**Elastic constant C13 and volume per atom for crystals of space group P3m1**

Listed below are 14 crystals of space group P3m1. For each, the elastic constant C13 and volume per atom were calculated with PBEsol, using the unnamed plane-wave code.

| crystal | C13 (GPa) | volume per atom (Å³) |
|---|---|---|
| ZnCdHgTe3 | 29 | 32.136 |
| GaInSb2 | 24 | 31.554 |
| Al2In4Sb5P | 26 | 31.122 |
| Hg3TeSeS | 35 | 29.422 |
| Mg4TeSe2S | 34 | 26.825 |
| Zn2Hg2SeS3 | 45 | 22.979 |
| InAuPdGe | 111 | 19.144 |
| GaBAs2 | 37 | 17.858 |
| Si4GeC | 62 | 16.934 |
| ZrWN | 179 | 13.707 |
| TiNb2SiC4 | 174 | 12.688 |
| Ga6PN5 | 87 | 12.609 |
| TiMo2SiC4 | 177 | 12.100 |
| Nb2WCN2 | 160 | 10.566 |

ZrWN has the highest elastic constant C13, with 179 GPa. GaInSb2 has the lowest, with 24 GPa. In most cases, the crystal with the higher elastic constant C13 has the smaller volume per atom. Some pairs break this pattern. Against the trend, the volume per atom of ZrWN is larger than that of Nb2WCN2, at 13.707 Å³ against 10.566 Å³. This holds although the elastic constant C13 of ZrWN is higher, at 179 GPa against 160 GPa. Split the table by whether the crystals contain carbon. The 4 that do have a mean elastic constant C13 of 143 GPa. The others average 61 GPa. Calculations of this kind do not show whether all of these crystals can be made. Some of them exist only on paper.